For 6 films with (111) faces I computed the density of states near the Fermi level and work function with LDA in PySCF 2.15.1. The table gives the results. I used structures that had been relaxed beforehand with PBEsol.

| crystal | crystal structure | film | DOS within 0.2 eV of the Fermi level (states/eV per atom) | work function (eV) |
|---|---|---|---|---|
| Pt(111) | fcc | 9.0 Å | 1.8 | 6.06 |
| Li3As(111) | Cu3Au type | 11.4 Å | 0.4 | 4.02 |
| Ta(111) | – | 13 Å, Ta at the surface | 1.2 | 4.28 |
| Ni(111) | fcc | 6.0 Å | 1.9 | 5.31 |
| Fe3Ge(111) | Cu3Au type | 8.3 Å | 0.7 | 4.97 |
| Ta6Au(111) | – | 13 Å, Au at the surface | 1.2 | 5.00 |

As a tendency, I see a higher density of states near the Fermi level in the crystals whose work function is larger. This does not hold for Pt(111) and Ni(111). With 6.06 eV against 5.31 eV, Pt(111) has the larger work function, yet its density of states near the Fermi level is lower: 1.8 states/eV per atom against 1.9 states/eV per atom. Pt(111) has the largest work function in the table (6.06 eV), and Li3As(111) has the smallest work function (4.02 eV).